**A table of lattice parameter c and minimum optical phonon frequency for crystals of space group Cc that contain sulfur**

We calculated the lattice parameter c and minimum optical phonon frequency of 9 crystals of space group Cc that contain sulfur with PET-OMat-S in UPET 0.3.1 and list the results below.

| crystal | c (Å) | min. optical phonon at Γ (cm⁻¹) |
|---|---|---|
| GaCuSeS | 6.6770 | 67 |
| Al2S3 | 7.0524 | 88 |
| AlAgSeS | 6.7392 | 33 |
| HfAu2S3 | 6.8668 | 17 |
| InAgSeS | 7.2193 | 33 |
| InCuSeS | 7.0143 | 60 |
| ScAgSeS | 7.2877 | 28 |
| Au2SiS3 | 5.9630 | 20 |
| In2S3 | 7.6632 | 42 |

Across the table, the minimum optical phonon frequency varies without evident dependence on the lattice parameter c. No crystal in the table exceeds In2S3 in lattice parameter c, at 7.6632 Å, and none falls below Au2SiS3, at 5.9630 Å. Some of the crystals considered exist only on paper, and calculations of this kind cannot show whether all of them can be made.